The table below gives the volume per atom, formation energy and density of 14 crystals of space group I4/m, calculated with MACE-MPA-0 in MACE 0.3.16.

| crystal | volume per atom (Å³) | formation energy (eV/atom) | density (g/cm³) |
|---|---|---|---|
| Y2ScAlO6 | 11.5 | -3.45 | 5.0 |
| SnO2 | 15.6 | -1.75 | 5.3 |
| Mg2HfSnO6 | 12.3 | -2.46 | 6.0 |
| Ca2HfSnO6 | 13.1 | -2.93 | 6.0 |
| La2ScTiO6 | 12.8 | -3.50 | 6.0 |
| Sr2TaInO6 | 13.9 | -2.84 | 6.8 |
| Sr2HfSnO6 | 13.8 | -2.98 | 6.9 |
| Zr5Te4 | 25.6 | -0.89 | 7.0 |
| Ba2TaBiO6 | 16.3 | -2.69 | 7.7 |
| HfPbO3 | 17.7 | -2.69 | 8.2 |
| Nb5Sb4 | 21.3 | -0.33 | 8.2 |
| Zr4HfN5 | 12.1 | -1.76 | 8.4 |
| LuAu4 | 18.9 | -0.58 | 16.9 |
| Au4Mo | 17.4 | 0.26 | 16.9 |

The highest formation energy belongs to Au4Mo (0.26 eV/atom), and the lowest formation energy to La2ScTiO6 (-3.50 eV/atom). The formation energy and the volume per atom tend to rise together: crystals with a higher formation energy mostly show a larger volume per atom. This does not hold for Zr4HfN5 and Sr2TaInO6. The formation energy of Zr4HfN5 is higher, at -1.76 eV/atom against -2.84 eV/atom, but its volume per atom is smaller, at 12.1 Å³ against 13.9 Å³. Likewise, SnO2 has a higher formation energy than HfPbO3, at -1.75 eV/atom against -2.69 eV/atom, but a smaller volume per atom, at 15.6 Å³ against 17.7 Å³. Taking separately the 9 crystals that contain oxygen, I find a mean formation energy of -2.81 eV/atom, compared with -0.66 eV/atom for the other crystals.